Volume per atom and density of crystals that contain sulfur, calculated values

I computed the volume per atom and density for 13 crystals that contain sulfur with PET-OMAD-S, using UPET 0.3.1, and collect the results in the following table. I obtained the mean atomic mass from the formula of each crystal, not from the calculations.

```
crystal               mean atomic mass (u)  volume per atom (Å³)  density (g/cm³)
Sc2SN (P4/mmm)                       33.99                 14.05            4.017
LiCuS (half-Heusler)                 34.18                 13.65            4.157
Mg3ZnSe2S2 (Cm)                      45.04                 23.38            3.199
BaSrZr2S6 (P-6m2)                    59.98                 23.90            4.167
BeCd2SeS2 (Imm2)                     62.82                 21.79            4.788
InCdSbS4 (I-4)                       68.18                 26.37            4.292
MgZn4Hg3S8 (R3m)                     71.50                 21.75            5.458
CdS (NiAs type)                      72.23                 20.03            5.988
Ba3Nb4Pb3S16 (C2/m)                  73.78                 27.02            4.533
Cd3SeS2 (P-3m1)                      80.05                 20.59            6.457
Cd4Te2SeS (P3m1)                    101.98                 30.17            5.613
Cd2PbSe2S (P-3m1)                   103.67                 23.29            7.391
CdHgTeS (P3m1)                      118.16                 29.51            6.650
```

Among these crystals, the density of Cd2PbSe2S is highest, at 7.391 g/cm³, while that of Mg3ZnSe2S2 is lowest, at 3.199 g/cm³. Crystals with a higher density mostly have a higher mean atomic mass as well.

One counterexample is MgZn4Hg3S8 compared with Ba3Nb4Pb3S16. Its density is higher (5.458 g/cm³ versus 4.533 g/cm³), while its mean atomic mass is lower (71.50 u versus 73.78 u). Ba3Nb4Pb3S16 is less dense than MgZn4Hg3S8 although its atoms are heavier, because they take up more room: 27.02 Å³ per atom against 21.75 Å³. Split into two groups, the table gives a mean density of 5.883 g/cm³ for the 7 crystals that contain cadmium and 4.255 g/cm³ for all others. These results say nothing about whether each crystal can be made. A few exist only on paper.